Using VASP 6.6.1 with PBEsol, we computed the mean nearest-neighbour distance and band gap of 10 crystals of space group P3_121, and the table reports the results.

| crystal | mean nearest-neighbour distance (Å) | band gap (eV) |
|---|---|---|
| In2O3 | 2.1384 | 0.27 |
| FePO4 | 1.5951 | 1.15 |
| AlBiO4 | 1.8081 | 1.19 |
| InNO4 | 1.5088 | 1.66 |
| BaZnO2 | 2.1048 | 2.31 |
| HfO2 | 1.9360 | 4.53 |
| AlNO4 | 1.4391 | 5.51 |
| CO2 | 1.3938 | 6.08 |
| B2O3 | 1.3720 | 6.34 |
| BPO4 | 1.4759 | 7.06 |

- As a rule, though not without exceptions, the crystals with the larger band gaps show the smaller mean nearest-neighbour distances.
- BaZnO2 runs against this trend. Its band gap is larger than that of FePO4 (2.31 eV against 1.15 eV), yet its mean nearest-neighbour distance is larger (2.1048 Å against 1.5951 Å).
- The mean nearest-neighbour distance ranges from 1.3720 Å for B2O3 to 2.1384 Å for In2O3.